# Computed values of band gap and ionisation energy in films with (010) faces

VASP was used with PBE to calculate band gap and ionisation energy. The calculations cover 10 films with (010) faces. The table below gives the results. The structures used here come from a prior relaxation with r2SCAN.

```
crystal         crystal structure             film  band gap (eV)  ionisation energy (eV)
Sc4AlGaN6(010)               C2/m           13.8 Å           0.64                    3.33
Ta2O5(010)                   Pmmn           13.0 Å           1.06                    5.57
AlGaAsP(010)                   Cm           11.8 Å           1.09                    5.29
Si5Sn(010)                   Imm2  5.9 Å, H-capped           1.13                    4.35
Nb2O5(010)                   Pmmn           19.3 Å           1.24                    5.79
Tl3AsSe2S(010)                 Cm            9.6 Å           1.35                    4.64
NbVO5(010)                     Cm            9.2 Å           1.69                    6.68
NaNO2(010)                   Imm2           13.6 Å           1.89                    6.29
ZrHfO4(010)                  Pmmn            7.1 Å           3.55                    5.84
Y2Si2O7(010)               P2_1/c            5.4 Å           3.72                    6.09
```

As a rule, the band gap is larger in crystals whose ionisation energy is higher. Compare Ta2O5(010) with Si5Sn(010). The ionisation energy is 5.57 eV for Ta2O5(010) and 4.35 eV for Si5Sn(010), so it is higher for Ta2O5(010). The band gap is 1.06 eV for Ta2O5(010) and 1.13 eV for Si5Sn(010), which is smaller for Ta2O5(010). The mean ionisation energy is 6.04 eV for the 6 crystals that contain oxygen and 4.40 eV for all others. Nb2O5(010) and ZrHfO4(010) stand close together in ionisation energy, at 5.79 eV and 5.84 eV. In band gap they are clearly apart, at 1.24 eV and 3.55 eV.